### Computed Debye temperature and mean nearest-neighbour distance for crystals of space group P2/m

The following table gives calculated values for 9 crystals of space group P2/m. The Debye temperature and mean nearest-neighbour distance were computed with PET-MAD-S 1.6, and all runs were performed with UPET 0.3.1.

```
crystal     elastic Debye temperature (K)  mean nearest-neighbour distance (Å)
ZrTi2N3                               742                                2.162
Sc3Ga2InN6                            680                                2.194
Y5InN6                                550                                2.417
YGa2InN4                              499                                2.176
ZrHf2N2                               411                                2.276
Ta2NbWS8                              392                                2.418
ReW3                                  315                                2.723
Pb2SeS                                196                                3.021
GeBiTe2                               164                                3.124
```

The mean nearest-neighbour distance ranges from 2.162 Å for ZrTi2N3 to 3.124 Å for GeBiTe2. In general, the larger the mean nearest-neighbour distance, the lower the Debye temperature, with some exceptions. This does not hold for Sc3Ga2InN6 and YGa2InN4. The mean nearest-neighbour distance is 2.194 Å for Sc3Ga2InN6 and 2.176 Å for YGa2InN4, while the Debye temperature is 680 K and 499 K, so the Debye temperature of Sc3Ga2InN6 is higher. ZrTi2N3 and YGa2InN4 show that a similar mean nearest-neighbour distance need not imply a similar Debye temperature: their mean nearest-neighbour distances are 2.162 Å and 2.176 Å, their Debye temperatures 742 K and 499 K.